### Crystals of space group I4/mmm, elastic constant C33, mean nearest-neighbour distance, Young's modulus and Poisson's ratio from calculation

This table gives elastic constant C33, mean nearest-neighbour distance, Young's modulus and Poisson's ratio for 15 crystals of space group I4/mmm, all values calculated with MACE-MPA-0 in MACE.

<table>
<tr><th>crystal</th><th>C33 (GPa)</th><th>mean nearest-neighbour distance (Å)</th><th>Young's modulus (GPa)</th><th>Poisson's ratio</th></tr>
<tr><td>Ti4NbN5</td><td>525.67</td><td>2.09</td><td>369</td><td>0.2602</td></tr>
<tr><td>Ba3Au2O6</td><td>94.88</td><td>2.30</td><td>73</td><td>0.3477</td></tr>
<tr><td>GaNi7P2</td><td>249.33</td><td>2.30</td><td>192</td><td>0.3252</td></tr>
<tr><td>Ca2ZnCl2O2</td><td>58.13</td><td>2.35</td><td>76</td><td>0.3031</td></tr>
<tr><td>NbNi2Si2</td><td>281.30</td><td>2.35</td><td>190</td><td>0.3269</td></tr>
<tr><td>Ni2IrSi6</td><td>224.32</td><td>2.38</td><td>125</td><td>0.3800</td></tr>
<tr><td>VCo3</td><td>311.16</td><td>2.49</td><td>274</td><td>0.2936</td></tr>
<tr><td>CsV2P2</td><td>121.68</td><td>2.65</td><td>66</td><td>0.2608</td></tr>
<tr><td>CuPt8</td><td>290.81</td><td>2.74</td><td>174</td><td>0.3801</td></tr>
<tr><td>ZrPt8</td><td>305.75</td><td>2.82</td><td>202</td><td>0.3599</td></tr>
<tr><td>Ta8Pd</td><td>263.85</td><td>2.85</td><td>143</td><td>0.3889</td></tr>
<tr><td>MgAu2</td><td>156.40</td><td>2.86</td><td>70</td><td>0.3761</td></tr>
<tr><td>Cs2Rb2Br2O</td><td>29.85</td><td>2.98</td><td>15</td><td>0.3041</td></tr>
<tr><td>SnPb4Se5</td><td>99.87</td><td>3.07</td><td>55</td><td>0.2917</td></tr>
<tr><td>La4InTe3</td><td>125.72</td><td>3.25</td><td>59</td><td>0.2948</td></tr>
</table>

Of the crystals listed, Ta8Pd has the highest Poisson's ratio (0.3889) and Ti4NbN5 the lowest Poisson's ratio (0.2602). No consistent connection between elastic constant C33 and Poisson's ratio appears in the table. The elastic constant C33 of VCo3 (311.16 GPa) is close to that of ZrPt8 (305.75 GPa), while the Poisson's ratio is 0.2936 and 0.3599 respectively.